This table gives the band gap and volume per atom of 10 crystals of space group P6_3/mmc that contain oxygen as calculated with PBEsol in Quantum ESPRESSO 7.5. No calculation enters the mean atomic mass, which follows from the composition given by each formula.

| crystal | band gap (eV) | mean atomic mass (u) | volume per atom (Å³) |
|---|---|---|---|
| SiO2 | 5.538 | 20.0 | 17.008 |
| TlCuO2 | 0.000 | 75.0 | 15.252 |
| RbO | 2.112 | 50.7 | 20.436 |
| NaTaO2 | 1.354 | 59.0 | 10.827 |
| CsO | 1.914 | 74.5 | 24.238 |
| KO | 2.277 | 27.5 | 17.418 |
| KAgO | 0.000 | 54.3 | 18.486 |
| Zn2Ga2O5 | 1.143 | 38.9 | 10.930 |
| GaHgO2 | 0.000 | 75.6 | 13.018 |
| NaGaO2 | 1.210 | 31.2 | 12.357 |

The band gap decreases step by step in the series KO 2.277 eV, RbO 2.112 eV, CsO 1.914 eV, in which one element descends through its group. Crystals with a higher mean atomic mass tend to have a smaller band gap. The mean atomic mass of CsO is higher than that of Zn2Ga2O5, 74.5 u compared with 38.9 u, and still its band gap is larger: 1.914 eV for CsO, 1.143 eV for Zn2Ga2O5. The comparison of RbO with NaGaO2 shows yet another exception of the same kind. With 50.7 u, RbO has the higher mean atomic mass (against 31.2 u for NaGaO2), and still its band gap, 2.112 eV, is larger than the 1.210 eV obtained for NaGaO2.